We calculate the effective hole mass and effective electron mass of 11 crystals of space group P3m1 with PBEsol in FLEUR MaX-R8.1 and collect the values in the table below. The structures come from a prior relaxation with PBE. Unlike the other columns, the mean atomic mass follows directly from the formula.

```
crystal,mean atomic mass (u),hole mass (mₑ),electron mass (mₑ)
ScCuS2,43,0.467,0.748
AlB3N4,14,0.948,0.700
AlB2SbP2,39,0.279,0.358
GaAlN2,31,0.657,0.221
ZnSiN2,30,0.581,0.215
ScGaN2,36,2.345,0.204
CdZnS2,60,0.383,0.131
MgHgS2,72,0.295,0.105
MgZnCdTe3,97,0.210,0.090
Zn2CdSe3,80,0.181,0.063
ZnCdTe2,108,0.152,0.057
```

Of all entries, ScCuS2 reaches the largest effective electron mass (0.748 mₑ), while ZnCdTe2 stays at the smallest (0.057 mₑ). A higher mean atomic mass tends to go with a smaller effective electron mass. ScCuS2 and ZnSiN2 go against this tendency: ScCuS2 has the higher mean atomic mass (43 u against 30 u), yet its effective electron mass is larger (0.748 mₑ against 0.215 mₑ). The mean effective electron mass is 0.085 mₑ for the 4 crystals that contain cadmium and 0.364 mₑ for all others.